# A table of formation energy, band gap and volume per atom for crystals of space group Pmm2 that contain sulfur

Below are 8 crystals of space group Pmm2 that contain sulfur with their formation energy, band gap and volume per atom, calculated with r2SCAN using GPAW 26.7.0. No calculation was needed for the mean atomic mass. It is fixed by each formula.

```
crystal       formation energy (eV/atom)  mean atomic mass (u)  band gap (eV)  volume per atom (Å³)
Cd2Ge2Te2SeS                       -0.32                  92.0           0.00                 25.90
TlCuSeS                            -0.32                  94.7           0.00                 23.99
InCuSeS                            -0.60                  72.3           0.22                 22.88
GaCuSeS                            -0.63                  61.1           0.50                 20.28
HgPbSeS                            -0.32                 129.7           0.56                 32.57
SnPb3S4                            -0.62                 108.6           0.63                 26.43
Zn2Cd2Te2SeS                       -0.66                  90.2           1.00                 27.51
AlCuSeS                            -0.85                  50.4           1.52                 19.98
```

- Here is a series in which a single element moves down its group: AlCuSeS -0.85 eV/atom, GaCuSeS -0.63 eV/atom, InCuSeS -0.60 eV/atom, TlCuSeS -0.32 eV/atom. The formation energy goes up at every step.
- The band gap mostly goes down as the formation energy goes up.
- Compare HgPbSeS and InCuSeS. The formation energy is -0.32 eV/atom for HgPbSeS and -0.60 eV/atom for InCuSeS, so HgPbSeS has the higher formation energy. Still, its band gap of 0.56 eV is larger than the 0.22 eV of InCuSeS.